Calculated densities of states near the Fermi level of crystals of three elements

This exercise uses 12 crystals of three elements. Their densities of states near the Fermi level come from calculations with LDA (VWN) in FLEUR MaX-R8.1. The structures used here come from an earlier relaxation with r2SCAN. The mean atomic mass needs no calculation of the crystal. The formula is enough.

| crystal | structure | mean atomic mass (u) | DOS within 0.2 eV of the Fermi level (states/eV per atom) |
|---|---|---|---|
| NiAu3Sn4 | P2/m | 141 | 0.381 |
| Ga2BiAs | P-4m2 | 106 | 0.426 |
| Nb6AlGa | Pm-3 | 82 | 1.442 |
| Nb6AlPb | Pm-3 | 99 | 1.429 |
| SrCdO2 | P4/mmm | 58 | 0.089 |
| TaSiGe | F222 | 94 | 0.291 |
| MgSnPb | Fmmm | 117 | 0.478 |
| SrGa3Pt | I4mm | 98 | 0.421 |
| MgZnAg6 | P4/mmm | 92 | 0.272 |
| ZnCu3S4 | P-43m | 48 | 0.665 |
| Nb2InC | P6_3/mmc | 78 | 0.463 |
| SrRuO3 | I4/mcm | 47 | 0.721 |

The density of states near the Fermi level and the mean atomic mass show no clear relation in this table. The density of states near the Fermi level ranges from 0.089 states/eV per atom for SrCdO2 to 1.442 states/eV per atom for Nb6AlGa. Now group the crystals. Those that contain niobium number 3. Their density of states near the Fermi level averages 1.111 states/eV per atom, against 0.416 states/eV per atom for the others.